Volumes per atom of crystals that contain germanium

I calculated the volumes per atom of 14 crystals that contain germanium with r2SCAN in the unnamed plane-wave code, and the results are in the table below. The mean atomic mass column does not come from the calculations but from the chemical formula.

| crystal | structure | mean atomic mass (u) | volume per atom (Å³) |
|---|---|---|---|
| Si2GeC | P6_3mc | 35.20 | 15.24 |
| TaGeC2 | P3m1 | 69.40 | 13.12 |
| Ge2Sn3C | P3m1 | 85.57 | 24.39 |
| Si3GeO8 | P312 | 23.74 | 16.07 |
| ZnGePbSe4 | I-4 | 94.44 | 29.79 |
| Si7GeC8 | R3m | 22.83 | 10.53 |
| Ge2Sn2TeO | P4mm | 87.71 | 22.29 |
| Si2Ge | P-3m1 | 42.93 | 20.97 |
| GePbAs2 | I-42d | 107.42 | 26.56 |
| Si7Ge2C | Cm | 35.39 | 18.24 |
| Zr3Ti3SiGe2 | P-62m | 65.62 | 17.95 |
| YScSiGeO7 | P1 | 31.51 | 12.62 |
| Cd2SiGeAs3P | P1 | 72.66 | 23.87 |
| RuGe | Pnma | 86.85 | 14.71 |

On the whole, the volume per atom tends to be larger where the mean atomic mass is higher. Compare RuGe and Si2Ge: the mean atomic mass is higher for RuGe (86.85 u, against 42.93 u), but the volume per atom is smaller (14.71 Å³, against 20.97 Å³). The volume per atom ranges from 10.53 Å³ for Si7GeC8 to 29.79 Å³ for ZnGePbSe4. With mean atomic masses of 85.57 u and 86.85 u, Ge2Sn3C and RuGe hardly differ in this respect. In volume per atom, though, they are clearly apart: 24.39 Å³ for Ge2Sn3C and 14.71 Å³ for RuGe.